Calculated mean nearest-neighbour distance, minimum direct gap and density of crystals that contain oxygen

We calculate the mean nearest-neighbour distance, minimum direct gap and density of 11 crystals that contain oxygen with optPBE-vdW, using VASP, and collect the results in the table below. Note the difference in origin: the calculations give the other values, while the formula gives the mean atomic mass.

| crystal | structure | mean atomic mass (u) | mean nearest-neighbour distance (Å) | minimum direct gap (eV) | density (g/cm³) |
|---|---|---|---|---|---|
| H9C14NO | P2_1/c | 8.3 | 1.158 | 0.560 | 1.4 |
| MgO | rock salt | 20.2 | 2.122 | 4.732 | 3.5 |
| NbAlO4 | P2_12_12 | 30.6 | 1.934 | 2.551 | 4.9 |
| KNbO3 | R3m | 36.0 | 2.081 | 3.247 | 4.5 |
| Mg2ZnCdO4 | P3m1 | 36.3 | 2.017 | 0.852 | 4.5 |
| ZnGeO3 | R-3 | 37.2 | 1.927 | 2.280 | 6.0 |
| Ag2C2SN2O | Pm | 39.5 | 1.485 | 2.332 | 3.6 |
| GaCuO2 | R-3m | 41.3 | 1.916 | 1.512 | 6.0 |
| BaTiO3 | Amm2 | 46.6 | 2.081 | 2.679 | 5.8 |
| Au2C2SN2O | Pm | 61.8 | 1.464 | 1.972 | 5.3 |
| SnPb3O6 | R3 | 83.6 | 2.174 | 1.795 | 8.1 |

The density ranges from 1.4 g/cm³ for H9C14NO up to 8.1 g/cm³ for SnPb3O6. As the mean atomic mass rises, the density tends to rise too. Compare Ag2C2SN2O and NbAlO4: the mean atomic mass is 39.5 u for Ag2C2SN2O and 30.6 u for NbAlO4, while the density is 3.6 g/cm³ and 4.9 g/cm³. So Ag2C2SN2O has the higher mean atomic mass but a lower density. Ag2C2SN2O carries the heavier atoms, yet NbAlO4 is the denser crystal. This follows from the space each atom takes: 18.4 Å³ in Ag2C2SN2O against 10.4 Å³ in NbAlO4. Au2C2SN2O and ZnGeO3 also break the trend: Au2C2SN2O has the higher mean atomic mass (61.8 u against 37.2 u), yet its density is lower (5.3 g/cm³ against 6.0 g/cm³). Au2C2SN2O has the heavier atoms but a lower density than ZnGeO3. The reason is the volume per atom, which is 19.2 Å³ for Au2C2SN2O and 10.4 Å³ for ZnGeO3. Averaged over the 3 crystals that contain carbon, the density comes to 3.4 g/cm³. The other crystals give a mean of 5.4 g/cm³. Keep in mind that the calculations say nothing about whether each crystal can actually be made, and some exist only on paper.